## Elastic constant C44, elastic constant C13, volume per atom and elastic constant C12 for a set of crystals of space group P-4m2

Here 15 crystals of space group P-4m2 are compared by their elastic constant C44, elastic constant C13, volume per atom and elastic constant C12, each value calculated with LDA as implemented in GPAW 26.7.0.

| crystal | C44 (GPa) | C13 (GPa) | volume per atom (Å³) | C12 (GPa) |
|---|---|---|---|---|
| NbSiC2 | 53.5 | 157.8 | 11.969 | 91.2 |
| TiSiC2 | 48.4 | 146.7 | 11.399 | 72.8 |
| MgZnO2 | 73.9 | 130.4 | 11.356 | 79.5 |
| BeHgS2 | 42.1 | 70.4 | 18.617 | 42.9 |
| CdZnS2 | 36.9 | 67.5 | 20.965 | 43.0 |
| Al2AsP | 57.2 | 62.9 | 21.196 | 35.2 |
| Ga2AsP | 61.7 | 61.4 | 21.156 | 32.9 |
| MgHgS2 | 24.8 | 56.6 | 23.161 | 43.7 |
| HgCdSe2 | 23.2 | 52.3 | 27.496 | 37.9 |
| GaInAs2 | 44.3 | 51.5 | 24.698 | 32.0 |
| MgHgSe2 | 21.6 | 47.3 | 26.560 | 35.9 |
| Al3GaSb4 | 39.7 | 42.9 | 28.172 | 24.3 |
| Al3InSb4 | 36.4 | 41.9 | 29.466 | 24.8 |
| Ga3InSb4 | 35.4 | 39.6 | 29.044 | 25.5 |
| AlInBi2 | 24.8 | 34.3 | 33.585 | 24.9 |

At the top of the range stands AlInBi2, with a volume per atom of 33.585 Å³. At the bottom stands MgZnO2, with 11.356 Å³. Elastic constant C13 and volume per atom tend to move in opposite directions here, a higher elastic constant C13 mostly coming with a smaller volume per atom. Compare NbSiC2 with MgZnO2. With 157.8 GPa against 130.4 GPa, NbSiC2 has the higher elastic constant C13, and still its volume per atom is larger: 11.969 Å³ against 11.356 Å³. Averaged over the 4 crystals that contain indium, the volume per atom comes to 29.198 Å³, compared with 20.186 Å³ for the rest.